**Calculated density of states near the Fermi level, distance to the site's neighbours and change in volume per atom for point defects in crystals that contain aluminium**

This section reports calculated density of states near the Fermi level, distance to the site's neighbours and change in volume per atom for 13 point defects in crystals that contain aluminium. All values come from LDA calculations carried out in Quantum ESPRESSO.

```
crystal     crystal structure                                          defect  DOS within 0.4 eV of the Fermi level (states/eV per atom)  mean distance to neighbours (Å)  change in volume (%)
AlRu                CsCl type                      Au-doped, cell of 32 atoms                                                      0.770                             2.59                  1.15
Al2Cu                  I4/mcm                                          25% Ir                                                      0.375                             2.53                  2.52
AlInSbN                   R3m                                          25% Se                                                      0.213                             2.37                 10.41
NbAlRu2                P4/mmm                                        12.5% Ga                                                      0.323                             2.62                  0.10
Al8Co3Ir5                Amm2                                          20% Pd                                                      0.365                             2.57                  0.59
Ti4AlInC2               P-6m2                      Si-doped, cell of 32 atoms                                                      0.355                             2.91                 -1.04
ZrHfAl                   Ima2                                           25% W                                                      0.774                             3.14                 -4.00
SrAl4                  I4/mmm                                        12.5% Ge                                                      0.355                             2.61                 -0.81
Mn2Al2GePb               P4mm                                          25% Mo                                                      0.617                             2.73                  4.85
Al                     I4/mmm                                        6.25% Ir                                                      0.397                             2.75                 -3.49
V4AlC3               P6_3/mmc                                         16.7% B                                                      0.377                             2.10                  0.86
TiAlWC                  P-3m1                                          25% Zn                                                      0.417                             2.87                 -0.36
ZnAl2                   P-3m1  25% Ga, −3% biaxial strain in the (0001) plane                                                      0.332                             2.78                  0.68
```

The distance to the site's neighbours ranges from 2.10 Å for V4AlC3 with 16.7% B up to 3.14 Å for ZrHfAl with 25% W. There is a general tendency for the change in volume per atom to be smaller where the distance to the site's neighbours is larger, although the pattern is not strict. An exception is Mn2Al2GePb with 25% Mo compared with Al8Co3Ir5 with 20% Pd: although the distance to the site's neighbours of Mn2Al2GePb with 25% Mo is larger (2.73 Å against 2.57 Å), its change in volume per atom is larger (4.85 % against 0.59 %). The changes in volume per atom of Mn2Al2GePb with 25% Mo and Al with 6.25% Ir, at 4.85 % and -3.49 %, are well apart, even though their distances to the site's neighbours are nearly equal at 2.73 Å and 2.75 Å.